The shear modulus and Poisson's ratio in this table rest on calculations with EAM in LAMMPS 22 Jul 2025 and cover 10 crystals that contain tungsten.

| crystal | structure | shear modulus (GPa) | Poisson's ratio |
|---|---|---|---|
| Ta3W | P4/mmm | 82.5 | 0.33 |
| Ta2Co9W | R3m | 47.9 | 0.40 |
| Ta2WMo3 | Amm2 | 105.6 | 0.32 |
| AgW4 | I4/m | 120.5 | 0.30 |
| Ta7W | P2/m | 75.5 | 0.34 |
| Ag3W5 | C2/m | 87.1 | 0.34 |
| Ta3W4Mo | Pm | 114.7 | 0.31 |
| Co3Pd3PtW | P-4m2 | 47.9 | 0.40 |
| WMo | CsCl type | 137.4 | 0.30 |
| W6Mo | C2/m | 154.0 | 0.28 |

A higher Poisson's ratio generally goes along with a lower shear modulus in this table, although the trend is not strict. Against the trend, the shear modulus of Ag3W5 is higher than that of Ta3W, 87.1 GPa against 82.5 GPa, although its Poisson's ratio is higher, 0.34 against 0.33. Among the crystals that contain molybdenum, 4 in number, the shear modulus averages 127.9 GPa. Among the rest it averages 76.9 GPa.